What you see in the table are the density and volume per atom of 13 crystals that contain mercury, calculated with WC using SIESTA 5.4.2. The column with the mean atomic mass needs no calculation at all. You can read it off the formula.

```
crystal             density (g/cm³)  mean atomic mass (u)  volume per atom (Å³)
Mg3HgF8 (C2/m)                 4.73                 35.46                12.438
CdHgO2 (R-3m)                  8.81                 86.25                16.257
Be2HgTe2Se (I-4m2)             6.47                 92.13                23.648
Ga2HgSe4 (I-4)                 5.99                 93.70                25.976
Zn5HgTe3Se3 (P3m1)             5.88                 95.60                26.988
Ga2HgTe4 (I-4)                 6.31                121.49                31.963
Cd4HgTe4Se (R3m)               6.31                123.96                32.627
CdHg2Se3 (P3m1)                7.05                125.08                29.468
Hg5Se2S3 (R-3m)                9.61                125.71                21.721
Zn3Hg3Te5Se (P3m1)             7.00                126.24                29.946
Hg3Pb3Se4S2 (P4mm)             8.86                133.61                25.053
MgHg3Te4 (P-43m)               6.81                142.06                34.645
CdHg3Te4 (P-4m2)               7.31                153.07                34.786
```

The volume per atom is largest for CdHg3Te4 (34.786 Å³) and smallest for Mg3HgF8 (12.438 Å³). In general, a higher mean atomic mass comes with a larger volume per atom in this table, with some exceptions. Hg3Pb3Se4S2 and Ga2HgTe4 go against the trend. Hg3Pb3Se4S2 has the higher mean atomic mass of the two (133.61 u versus 121.49 u), but its volume per atom of 25.053 Å³ is smaller than the 31.963 Å³ we get for Ga2HgTe4. For Cd4HgTe4Se and Hg5Se2S3 the mean atomic mass is almost equal, 123.96 u versus 125.71 u. The volume per atom is not: 32.627 Å³ versus 21.721 Å³. The 7 crystals that contain tellurium have a mean volume per atom of 30.658 Å³. For the rest, the mean is 21.819 Å³.